Collected here are 6 crystals of space group P-3m1 together with their density, isotopically pure lattice thermal conductivity at 300 K and volume per atom, as calculated in UPET with PET-OMat-S.

```
crystal	density (g/cm³)	lattice thermal conductivity at 300 K, single isotopes (W/(m K))	volume per atom (Å³)
MgPb2Se3	6.95	0.84	26.89
SrCd2As2	5.80	2.13	26.48
SrZn2P2	4.45	6.42	20.93
Mg3Sb2	3.96	1.13	26.55
Rb2PdC2	3.66	4.66	27.35
CaMg2P2	2.30	6.76	21.78
```

The density and the isotopically pure lattice thermal conductivity at 300 K largely run against each other: a higher density usually comes with a lower isotopically pure lattice thermal conductivity at 300 K. Not every pair fits, however. Compared with Mg3Sb2, SrCd2As2 has the higher density, 5.80 g/cm³ against 3.96 g/cm³, and still its isotopically pure lattice thermal conductivity at 300 K of 2.13 W/(m K) is higher than the 1.13 W/(m K) of Mg3Sb2. At 6.95 g/cm³, the density of MgPb2Se3 is the highest in the table. At the other end stands CaMg2P2, whose density of 2.30 g/cm³ is the lowest.